Table of minimum direct gap, formation energy and effective hole mass for crystals that contain germanium

The following table gives calculated minimum direct gap, formation energy and effective hole mass for 9 crystals that contain germanium. The calculations used rev-vdW-DF2 as implemented in CP2K.

```
crystal     structure  minimum direct gap (eV)  formation energy (eV/atom)  hole mass (mₑ)
Si3Ge7            R3m                      0.3                       0.034           0.055
GeBi3SbTe7       P3m1                      0.4                      −0.204           0.093
Ge2Sn2Se3S         Pm                      0.8                      −0.394           0.231
GePbSeS            Pm                      0.7                      −0.460           0.304
GeBi3SbS7        P3m1                      0.5                      −0.433           0.322
ScGe2SbSe5       P3m1                      0.7                      −0.685           0.461
ScGe2SbS5        P3m1                      0.8                      −0.863           0.783
Hf2GeN4           R3m                      0.6                      −1.271           0.870
BaGeCl4        P4/nmm                      3.0                      −1.885           1.750
```

As the effective hole mass increases, the formation energy tends to decrease. GeBi3SbS7 has a larger effective hole mass than GePbSeS (0.322 mₑ against 0.304 mₑ), yet its formation energy is higher, at −0.433 eV/atom against −0.460 eV/atom.